### Computed bulk modulus and elastic constant C13 of crystals that contain lead

This data set holds 19 crystals that contain lead with their bulk modulus and elastic constant C13, all calculated with SevenNet-l3i5 using SevenNet 0.13.0.

| crystal | structure | bulk modulus (GPa) | C13 (GPa) |
|---|---|---|---|
| SiGePb2O8 | I-4 | 107.01 | 77.1 |
| IrPb | P6/mmm | 117.69 | 85.4 |
| SrPbF4 | R-3m | 66.16 | 48.9 |
| Si7PbC8 | P3m1 | 197.80 | 99.4 |
| Sr2SnPbO6 | P4/mmm | 119.28 | 61.9 |
| SnPb3Te3S | P4/mmm | 38.88 | 9.5 |
| Y6SnPb | P4/mmm | 46.19 | 44.5 |
| Sr2ZrPbO6 | P4/mmm | 132.14 | 71.2 |
| Zr2SnPbO6 | P4/mmm | 152.78 | 82.6 |
| TiPbSeO2 | P4/mmm | 101.11 | 34.5 |
| BaPbF4 | R-3m | 61.98 | 46.2 |
| GeSnPbC | P3m1 | 50.38 | 30.4 |
| K2Pb2CS | P3m1 | 17.69 | 6.8 |
| Li2PbTeO6 | R3 | 98.24 | 63.1 |
| Pb2TeS | P4/mmm | 40.15 | 11.2 |
| Ti2SnPb3O9 | P4mm | 65.49 | 47.9 |
| ZnPbSb4O12 | P-31m | 101.01 | 53.9 |
| Ge3Sn4Pb | P3m1 | 46.47 | 40.5 |
| Na2Pb6BiSbO12 | R-3 | 66.63 | 41.6 |

At the two ends of the range of elastic constant C13 stood Si7PbC8 with 99.4 GPa and K2Pb2CS with 6.8 GPa. A higher bulk modulus tended to go with a higher elastic constant C13 in this table. An example that did not follow was TiPbSeO2 against Ti2SnPb3O9. The bulk modulus was 101.11 GPa for TiPbSeO2 and 65.49 GPa for Ti2SnPb3O9, yet the elastic constant C13 of TiPbSeO2 (34.5 GPa) was lower than that of Ti2SnPb3O9 (47.9 GPa). Averaged over the 3 crystals that contain sulfur, the elastic constant C13 was 9.2 GPa. For the remaining crystals the mean was 58.1 GPa. These calculations did not show whether all of these crystals can be made, and some of them exist only on paper.